Computed formation energy, density and volume per atom for a set of crystals of space group P2/m

This section reports the formation energy, density and volume per atom of 9 crystals of space group P2/m. The values were calculated with GPAW 26.7.0, using PBEsol. Mean atomic masses were derived from the formulas and are not outputs of the calculations.

```json
[
  {"crystal": "Ge6SeS5", "formation energy (eV/atom)": -0.288, "density (g/cm³)": 4.8, "mean atomic mass (u)": 56.3, "volume per atom (Å³)": 19.4},
  {"crystal": "Mg2ZnCd3S6", "formation energy (eV/atom)": -0.838, "density (g/cm³)": 4.8, "mean atomic mass (u)": 53.6, "volume per atom (Å³)": 18.4},
  {"crystal": "Sn6SeS5", "formation energy (eV/atom)": -0.456, "density (g/cm³)": 5.5, "mean atomic mass (u)": 79.3, "volume per atom (Å³)": 24.0},
  {"crystal": "SrZn2N2", "formation energy (eV/atom)": -0.133, "density (g/cm³)": 5.6, "mean atomic mass (u)": 49.3, "volume per atom (Å³)": 14.5},
  {"crystal": "Pb6SeS5", "formation energy (eV/atom)": -0.549, "density (g/cm³)": 7.9, "mean atomic mass (u)": 123.5, "volume per atom (Å³)": 26.0},
  {"crystal": "Pb3TeSe2", "formation energy (eV/atom)": -0.458, "density (g/cm³)": 8.4, "mean atomic mass (u)": 151.2, "volume per atom (Å³)": 29.9},
  {"crystal": "Ag3RhSn4", "formation energy (eV/atom)": -0.125, "density (g/cm³)": 8.8, "mean atomic mass (u)": 112.7, "volume per atom (Å³)": 21.3},
  {"crystal": "Cu3AuSn4", "formation energy (eV/atom)": -0.111, "density (g/cm³)": 9.2, "mean atomic mass (u)": 107.8, "volume per atom (Å³)": 19.4},
  {"crystal": "Hf2VC3", "formation energy (eV/atom)": -0.702, "density (g/cm³)": 11.0, "mean atomic mass (u)": 74.0, "volume per atom (Å³)": 11.2}
]
```

- A broad positive relation between volume per atom and mean atomic mass is observed: a larger volume per atom mostly goes with a higher mean atomic mass.
- Compare Mg2ZnCd3S6 and Hf2VC3: the volume per atom is larger for Mg2ZnCd3S6 (18.4 Å³ against 11.2 Å³), whereas the mean atomic mass of Mg2ZnCd3S6 is lower (53.6 u against 74.0 u). This does not follow the tendency.
- The volumes per atom range from 11.2 Å³ for Hf2VC3 to 29.9 Å³ for Pb3TeSe2.
- In Ge6SeS5 19.4 Å³, Sn6SeS5 24.0 Å³, Pb6SeS5 26.0 Å³, where one element is exchanged for successive members of the same group, the volume per atom grows from each compound to the next.
- Separating the 4 crystals that contain selenium from the others gives mean volumes per atom of 24.8 Å³ and 17.0 Å³, respectively.